The outward shift of the neighbours and maximum gap near the Fermi level of antimony vacancies in crystals that contain tellurium

For 14 antimony vacancies in crystals that contain tellurium, the outward shift of the neighbours and maximum gap near the Fermi level were calculated with rev-vdW-DF2 using VASP 6.6.1, and the results are collected in the table below.

```
crystal      crystal structure                                                defect  mean outward shift of neighbours (Å)  max. gap near the Fermi level (eV)
BiSbTe2Se                  R3m            Sb vacancy (site 1 of 2), cell of 29 atoms                                -0.065                                0.21
GeSb4Te7                 P-3m1            Sb vacancy (site 1 of 2), cell of 35 atoms                                -0.066                                0.28
GeSb2Te4                   R3m            Sb vacancy (site 2 of 2), cell of 27 atoms                                -0.055                                0.26
BiSbTe2S                    Cm            Sb vacancy (6-fold site), cell of 29 atoms                                -0.068                                0.53
Sb6Te7Se2                 C2/m            Sb vacancy (site 2 of 2), cell of 29 atoms                                 0.010                                0.20
SnSb2Te4                  R-3m                          Sb vacancy, cell of 27 atoms                                -0.024                                0.40
GeBi2Sb2Te7               P3m1            Sb vacancy (site 1 of 2), cell of 35 atoms                                -0.076                                0.38
GeBiSb3Te7                P3m1            Sb vacancy (site 1 of 3), cell of 35 atoms                                -0.027                                0.37
Sb2TeSe2                   R3m           Sb vacancy (next to 6 Se), cell of 34 atoms                                 0.043                                0.40
Sb2Te3                    R-3m                          Sb vacancy, cell of 34 atoms                                -0.046                                0.24
GeSb2Te2Se2                R3m  Sb vacancy (next to 3 Se and 3 Te), cell of 27 atoms                                -0.027                                0.31
Ge2Sb2Te5                P-3m1                          Sb vacancy, cell of 35 atoms                                -0.042                                0.48
Sb4Te2Se3S                  Cm            Sb vacancy (site 3 of 4), cell of 29 atoms                                 0.084                                0.51
BiSb3Te3Se3                R3m            Sb vacancy (site 3 of 3), cell of 29 atoms                                 0.117                                0.29
```

For the crystals considered here, the outward shift of the neighbours and the maximum gap near the Fermi level vary largely independently of each other. Among the 6 crystals that contain selenium, the outward shift of the neighbours averages 0.027 Å, whereas the remaining crystals average -0.051 Å.